The table lists maximum gap near the Fermi level and maximum atomic spin moment for 11 point defects in crystals that contain barium. All values were calculated at the r2SCAN level with VASP. All structures had been relaxed beforehand using PBEsol.

| crystal | crystal structure | defect | max. gap near the Fermi level (eV) | max. spin moment of an atom (μB) |
|---|---|---|---|---|
| BaClF | P4/nmm | Ba vacancy, cell of 23 atoms | 6.48 | 0.27 |
| BaCl2 | Pnma | 12.5% La | 4.61 | 0.39 |
| BaNa2S2 | P-3m1 | Na vacancy, cell of 29 atoms | 3.63 | 0.08 |
| Ba2BrClF2 | P4mm | Se-doped, cell of 24 atoms | 3.56 | 0.50 |
| Ba2CaWO6 | I4/m | K-doped, cell of 30 atoms | 3.23 | 0.09 |
| Ba2CuClO2 | R-3m | Cu vacancy, cell of 23 atoms | 2.77 | 0.15 |
| Ba2LaNbO6 | I4/m | La vacancy, cell of 39 atoms | 2.68 | 0.48 |
| BaZrO3 | I4/mcm | 16.7% N | 1.91 | 0.58 |
| Ba2PCl | R-3m | 14.3% O | 1.33 | 0.08 |
| Ba2TeS | R-3m | 14.3% As, −0.75% biaxial strain in the (0001) plane | 1.13 | 0.33 |
| Ba3Zr2O7 | I4/mmm | As-doped, cell of 24 atoms | 1.12 | 0.37 |

Maximum gap near the Fermi level ranges from 1.12 eV for As-doped Ba3Zr2O7 to 6.48 eV for the Ba vacancy in BaClF. In this table, maximum gap near the Fermi level does not follow maximum atomic spin moment in any clear way.